The following data cover 6 point defects in crystals that contain nitrogen. Their gap between filled and empty levels and substitution energy were calculated with r2SCAN, using the unnamed code.

| crystal | crystal structure | defect | gap between filled and empty levels (eV) | substitution energy (eV) |
|---|---|---|---|---|
| YSc5In2N8 | R3m | Si-doped, cell of 48 atoms | 0.295 | 5.775 |
| AlGa2N3 | P6_3mc | Pb-doped, cell of 36 atoms | 0.170 | 4.589 |
| Li4HN | I4_1/a | C-doped, cell of 24 atoms | 0.484 | 3.758 |
| Mg3WN4 | Pmn2_1 | V-doped, cell of 32 atoms | 0.088 | 1.520 |
| GaInN2 | Cm | Si-doped, cell of 36 atoms | 0.000 | -0.431 |
| Sc4AlN5 | I4/m | O-doped, cell of 30 atoms | 0.000 | -3.019 |

The substitution energies and gaps between filled and empty levels broadly rise together: crystals with a higher substitution energy mostly show a larger gap between filled and empty levels. The tendency does not hold for Si-doped YSc5In2N8 and C-doped Li4HN. Here the crystal with the higher substitution energy, Si-doped YSc5In2N8 (5.775 eV against 3.758 eV), has the smaller gap between filled and empty levels (0.295 eV against 0.484 eV).

All defects are taken to be neutral, with energies referred to exchange of atoms with the pure elements.